**Calculated values of band gaps for crystals that contain oxygen**

The table collects the calculated band gaps of 13 crystals that contain oxygen, obtained with LDA as implemented in GPAW. The crystal structures had previously been relaxed with PBEsol. It should be kept in mind that the mean atomic mass follows from the formula and is not a calculated result.

| crystal | structure | mean atomic mass (u) | band gap (eV) |
|---|---|---|---|
| TaNbO5 | Pm | 51 | 1.736 |
| ScGaBi2O6 | R3 | 63 | 2.982 |
| Fe2SeO | R-3m | 52 | 0.000 |
| RhO2 | rutile | 45 | 0.000 |
| NaTi2BiO6 | P4mm | 42 | 2.326 |
| TiGeO4 | P6_3mc | 31 | 4.197 |
| ZnAlGaO4 | Imma | 32 | 3.183 |
| HfO2 | Pbcn | 70 | 4.595 |
| YScO3 | R-3 | 36 | 4.367 |
| CaSnO2 | P4mm | 48 | 1.442 |
| SrSnO3 | R-3 | 51 | 2.763 |
| Zn2CdSn3O6 | Cm | 58 | 1.118 |
| Na2MgGeO4 | C2/m | 26 | 2.724 |

A similar band gap does not imply a similar mean atomic mass, as shown by SrSnO3 (2.763 eV, 51 u) and Na2MgGeO4 (2.724 eV, 26 u). When the crystals are compared by band gap, no consistent pattern in the mean atomic mass emerges. Compared with measurements, band gaps from LDA are usually too small.